Calculated values: net spin moment per atom and density of states near the Fermi level of films that contain iridium

The table lists the calculated net spin moment per atom and density of states near the Fermi level of 13 films that contain iridium, obtained with PBEsol in VASP.

| crystal | crystal structure | film | net moment per atom (μB) | DOS within 0.2 eV of the Fermi level (states/eV per atom) |
|---|---|---|---|---|
| Al13Co6Ni3Pt2Ir6(110) | – | 8 Å, Pt at the surface | 0.139 | 0.7 |
| Co2Ir3(001) | – | 10 Å, Co at the surface | 0.821 | 1.3 |
| Co4PdIr(110) | – | 7 Å, Ir at the surface | 1.375 | 1.3 |
| NbMnIr2(101) | – | 9 Å, Mn at the surface | 0.815 | 0.9 |
| TiAlCuIr(110) | – | 8 Å, Ti at the surface | 0.032 | 0.6 |
| Al2CoIr(110) | P4/mmm | 6.2 Å | 0.000 | 0.7 |
| Co2PtIr(001) | – | 9 Å, Ir at the surface | 1.158 | 1.4 |
| Cs2IrCl6(111) | Fm-3m | 5.8 Å | 0.111 | 0.8 |
| Co3Pd2Ir(100) | – | 8 Å, Ir at the surface | 1.229 | 1.3 |
| Al13Co6Ni3Ag2Ir6(110) | – | 8 Å, Ag at the surface | 0.108 | 0.6 |
| Co3IrRu2(10-10) | P-3m1 | 9.1 Å | 0.812 | 1.3 |
| Co4Pd2Ir(100) | – | 10 Å, Ir at the surface | 1.195 | 1.1 |
| Co6Ir(10-11) | R-3 | 12.5 Å | 1.470 | 1.4 |

Co6Ir(10-11) has the largest net spin moment per atom in the table (1.470 μB), and Al2CoIr(110) has the smallest net spin moment per atom (0.000 μB). Where the net spin moment per atom is larger, the density of states near the Fermi level is mostly higher as well. One exception is Co4PdIr(110), whose net spin moment per atom (1.375 μB) is larger than that of Co2PtIr(001) (1.158 μB) while its density of states near the Fermi level (1.3 states/eV per atom) is lower than that of Co2PtIr(001) (1.4 states/eV per atom). Nearly equal net spin moment per atom does not imply similar density of states near the Fermi level: Co2Ir3(001) and NbMnIr2(101) have 0.821 μB and 0.815 μB, but 1.3 states/eV per atom and 0.9 states/eV per atom.